Calculated density, formation energy and volume per atom of crystals that contain aluminium

Below are 11 crystals that contain aluminium with their density, formation energy and volume per atom. The values come from PBE calculations run in VASP 6.6.1. Unlike the other columns, the mean atomic mass needs no calculation. The formula fixes it.

```
crystal,density (g/cm³),formation energy (eV/atom),volume per atom (Å³),mean atomic mass (u)
AlB4PN4 (R3m),3.255,-0.64,8.02,15.72
Al3WN4 (P2/m),7.228,-0.65,9.21,40.10
LiAlSiGeO6 (C2),3.629,-2.43,10.55,23.06
AlCu7 (P2/m),7.943,-0.06,12.33,58.98
Al4Cu (R-3m),3.692,-0.05,15.43,34.29
Al4Sn (I4/mmm),3.944,0.10,19.08,45.33
Al2InAs2N (I-4m2),4.687,-0.33,19.64,55.44
AlGaSe3 (R3c),5.117,-0.58,21.65,66.72
AlGaIn2Se6 (R3),5.507,-0.51,24.13,80.02
Al4In3As6P (Cm),4.339,-0.38,25.50,66.64
AlGaIn2As4 (Cm),4.889,-0.30,26.58,78.25
```

The volume per atom ranges from 8.02 Å³ for AlB4PN4 to 26.58 Å³ for AlGaIn2As4. As a rule here, the mean atomic mass is higher in crystals whose volume per atom is larger. Not every crystal fits. Al4Sn has the larger volume per atom (19.08 Å³, against 12.33 Å³ for AlCu7) but the lower mean atomic mass (45.33 u, against 58.98 u).